## Computed bulk modulus and electron–phonon coupling constant for crystals that contain antimony

This table lists the bulk modulus and electron–phonon coupling constant of 7 crystals that contain antimony, calculated with PBEsol in the unnamed plane-wave code.

```
crystal      structure  bulk modulus (GPa)  electron–phonon coupling λ
InNiSb    half-Heusler               96.16                        0.25
Zr2GaSb3         P-4m2              101.55                        0.35
Cu2SnSb          P-6m2               93.99                        0.40
Mo2SbP           P-6m2              192.42                        0.43
InAgAuSb          P3m1               82.77                        0.43
InAg2Sb          P-6m2               76.22                        0.52
SnSb         rock salt               59.33                        0.61
```

The bulk modulus and the electron–phonon coupling constant mostly move in opposite directions, so a higher bulk modulus usually means a smaller electron–phonon coupling constant. Mo2SbP and InNiSb go against the trend. With 192.42 GPa against 96.16 GPa, Mo2SbP has the higher bulk modulus, yet its electron–phonon coupling constant of 0.43 is larger than the 0.25 of InNiSb. At 0.61, the electron–phonon coupling constant of SnSb is the largest electron–phonon coupling constant here. The smallest electron–phonon coupling constant is that of InNiSb, at 0.25.